We ran LDA calculations in SIESTA for 12 films with (11-20) faces that contain nitrogen, and the table shows the resulting work function and density of states near the Fermi level. Structure relaxation was done in an earlier step, using PBEsol.

<table>
<tr><th>crystal</th><th>crystal structure</th><th>film</th><th>work function (eV)</th><th>DOS within 0.2 eV of the Fermi level (states/eV per atom)</th></tr>
<tr><td>InBSbN(11-20)</td><td>R3m</td><td>7.2 Å</td><td>4.588</td><td>0.21</td></tr>
<tr><td>WN(11-20)</td><td>WC type</td><td>8.5 Å</td><td>4.573</td><td>0.54</td></tr>
<tr><td>MoN(11-20)</td><td>WC type</td><td>7.1 Å</td><td>4.465</td><td>0.66</td></tr>
<tr><td>VMoN2(11-20)</td><td>P-6m2</td><td>7.1 Å</td><td>4.341</td><td>0.61</td></tr>
<tr><td>Ta2CN(11-20)</td><td>P3m1</td><td>8.1 Å</td><td>4.229</td><td>0.48</td></tr>
<tr><td>TiMoN2(11-20)</td><td>P-6m2</td><td>5.7 Å</td><td>3.960</td><td>0.71</td></tr>
<tr><td>Ti2CN(11-20)</td><td>R-3m</td><td>4.5 Å</td><td>3.915</td><td>0.43</td></tr>
<tr><td>WMoN2(11-20)</td><td>P3m1</td><td>4.4 Å</td><td>3.760</td><td>0.48</td></tr>
<tr><td>HfMoCN(11-20)</td><td>P3m1</td><td>4.5 Å</td><td>3.706</td><td>0.77</td></tr>
<tr><td>ZrTi2CN2(11-20)</td><td>P3m1</td><td>4.6 Å</td><td>3.386</td><td>0.37</td></tr>
<tr><td>Zr2Hf2C3N(11-20)</td><td>R-3m</td><td>6.5 Å</td><td>3.015</td><td>0.36</td></tr>
<tr><td>HfVN2(11-20)</td><td>P-6m2</td><td>5.3 Å</td><td>2.973</td><td>0.51</td></tr>
</table>

At the upper end of the work function range is InBSbN(11-20), with 4.588 eV. At the lower end is HfVN2(11-20), with 2.973 eV. The work function does not follow the density of states near the Fermi level in any obvious pattern within this set. If you split the table, the 3 crystals that contain hafnium come to a mean work function of 3.231 eV, compared with 4.135 eV for the rest.